**Point defects in crystals that contain chromium, with calculated distance to the site's neighbours, density of states near the Fermi level and change in volume per atom**

For 7 point defects in crystals that contain chromium we calculated the distance to the site's neighbours, density of states near the Fermi level and change in volume per atom with PBEsol, using VASP, and collected the results in the table below.

| crystal | crystal structure | defect | mean distance to neighbours (Å) | DOS within 0.4 eV of the Fermi level (states/eV per atom) | change in volume (%) |
|---|---|---|---|---|---|
| Cr2CoO4 | spinel | Ga-doped, cell of 28 atoms | 1.885 | 0.324 | −0.12 |
| CrWCN | Pmm2 | 25% V | 2.101 | 0.350 | 0.83 |
| TiCrB4 | P6/mmm | Mg-doped, cell of 24 atoms | 2.366 | 0.470 | 1.11 |
| CrMo2N3 | P-6m2 | 12.5% Sb | 2.337 | 0.645 | 3.64 |
| Cr3Ga | Pm-3n | Ge-doped, cell of 32 atoms | 2.535 | 0.667 | 0.11 |
| Cr3Si | Pm-3n | Mn-doped, cell of 32 atoms | 2.590 | 0.711 | −0.22 |
| Cr2Al | I4/mmm | 11.1% Si | 2.677 | 0.760 | −1.10 |

As a rule, the distance to the site's neighbours is larger where the density of states near the Fermi level is higher. This is a tendency, not a strict law. Compare CrMo2N3 with 12.5% Sb with Mg-doped TiCrB4. Although CrMo2N3 with 12.5% Sb has the higher density of states near the Fermi level (0.645 states/eV per atom, against 0.470 states/eV per atom), its distance to the site's neighbours of 2.337 Å is smaller than the 2.366 Å of Mg-doped TiCrB4. The largest distance to the site's neighbours here is that of Cr2Al with 11.1% Si, 2.677 Å, and the smallest is that of Ga-doped Cr2CoO4, 1.885 Å.